We calculated the mean nearest-neighbour distance and minimum optical phonon frequency of 11 crystals that contain tin with rev-vdW-DF2. The calculations were run in CP2K, and the results are collected in the table below.

```
crystal	structure	mean nearest-neighbour distance (Å)	min. optical phonon at Γ (cm⁻¹)
SnS2	P6_3mc	2.6250	31.67
WSnTe4	P2/m	2.7954	36.23
PtSnSe2S2	P2/m	2.4996	92.41
HfSnSe2S2	Pm	2.5983	35.11
ZnSnS2	R3m	2.4599	27.51
MoSnTe4	P3m1	2.8933	17.28
KSnAs	P6_3mc	2.9540	37.66
Sn3N4	I-43d	2.0899	83.68
NbSnS4	P-6m2	2.5720	-29.33
SiSnSe2S2	P2/m	2.4606	91.90
TaPtSnS6	P3m1	2.4944	23.08
```

The largest mean nearest-neighbour distance in the table belongs to KSnAs (2.9540 Å). The smallest mean nearest-neighbour distance belongs to Sn3N4 (2.0899 Å). No clear connection between the mean nearest-neighbour distance and the minimum optical phonon frequency can be seen in these data. The frequencies in this table follow the common convention that imaginary values are printed with a minus sign. Whenever one appears, the structure it belongs to is not stable in this form. Calculations of this kind do not show whether all of these crystals can be made. Some of them exist only on paper.